So what's in the table: 11 crystals of space group P-62m, with mean nearest-neighbour distance and density of states near the Fermi level for each, worked out using PBE in SIESTA.

```
crystal	mean nearest-neighbour distance (Å)	DOS within 0.2 eV of the Fermi level (states/eV per atom)
LaInPt	2.9806	0.72
Ta6Si2B	2.5589	1.01
Ti6Si2B	2.5056	0.65
Ni6Si2B	2.2377	0.45
NbN	2.0944	0.15
Zr3Cu4Ge2	2.5668	0.38
TaN	2.0945	0.10
NiPdSi	2.3867	0.25
ZrAlNi	2.5848	0.55
LiLaNi	2.7916	0.62
ZrRuSi	2.5926	0.46
```

- The range of density of states near the Fermi level runs from 0.10 states/eV per atom for TaN up to 1.01 states/eV per atom for Ta6Si2B.
- In most cases, a crystal with a higher density of states near the Fermi level also has a larger mean nearest-neighbour distance.
- Ta6Si2B and LiLaNi don't follow the trend. The density of states near the Fermi level of Ta6Si2B is 1.01 states/eV per atom, that of LiLaNi 0.62 states/eV per atom, yet Ta6Si2B has the smaller mean nearest-neighbour distance: 2.5589 Å against 2.7916 Å.
- Compare Ti6Si2B with ZrRuSi as well: Ti6Si2B has a higher density of states near the Fermi level, 0.65 states/eV per atom against 0.46 states/eV per atom, and still its mean nearest-neighbour distance of 2.5056 Å is smaller than the 2.5926 Å we get for ZrRuSi.
- Of the crystals listed, 3 contain boron. Their density of states near the Fermi level averages 0.70 states/eV per atom, against 0.40 states/eV per atom for the remaining ones.